Crystals of space group Cm: net spin moment per atom and density

Recorded below are the net spin moment per atom and density of 6 crystals of space group Cm. Every value was calculated with LDA using the unnamed plane-wave code.

```
crystal	net moment per atom (μB)	density (g/cm³)
TiTa2VO8	0.20	6.61
TiNbVWO8	0.12	5.84
TiTaNbVO8	0.20	5.62
TiNbVMoO8	0.08	4.85
TiNb2VO8	0.19	4.65
Be5CoO6	0.25	3.78
```

As far as this table goes, the net spin moment per atom does not follow the density in any clear way. The density ranges from 3.78 g/cm³ for Be5CoO6 to 6.61 g/cm³ for TiTa2VO8.